## Computed minimum direct gap, ionisation energy and electron affinity of films that contain oxygen

The table lists minimum direct gap, ionisation energy and electron affinity for 6 films that contain oxygen. We compute every value with PBEsol, running SIESTA. The geometry comes from another method: we relax each crystal structure with HSE06 before computing anything else.

| crystal | crystal structure | film | minimum direct gap (eV) | ionisation energy (eV) | electron affinity (eV) |
|---|---|---|---|---|---|
| LaZnPO(100) | P4/nmm | 8.0 Å | 1.36 | 3.78 | 2.4 |
| Sr3Al2O6(101) | I4/mmm | 11.0 Å | 2.85 | 4.28 | 2.0 |
| AlWO4(110) | C2/m | 4.8 Å | 0.99 | 4.92 | 3.9 |
| LaNbO4(101) | I4_1/a | 9.7 Å | 4.23 | 5.17 | 1.0 |
| SrSnO3(001) | Pnma | 11.4 Å | 1.30 | 5.68 | 4.4 |
| TiZnO3(10-11) | R-3 | 4.2 Å | 3.27 | 6.18 | 3.1 |

The minimum direct gap runs from 0.99 eV for AlWO4(110) up to 4.23 eV for LaNbO4(101). Minimum direct gap and electron affinity tend to pull in opposite directions here: a larger minimum direct gap usually comes with a smaller electron affinity. SrSnO3(001) breaks this: its minimum direct gap is 1.30 eV against 0.99 eV for AlWO4(110), so it has the larger minimum direct gap, yet its electron affinity of 4.4 eV is larger than the 3.9 eV of AlWO4(110).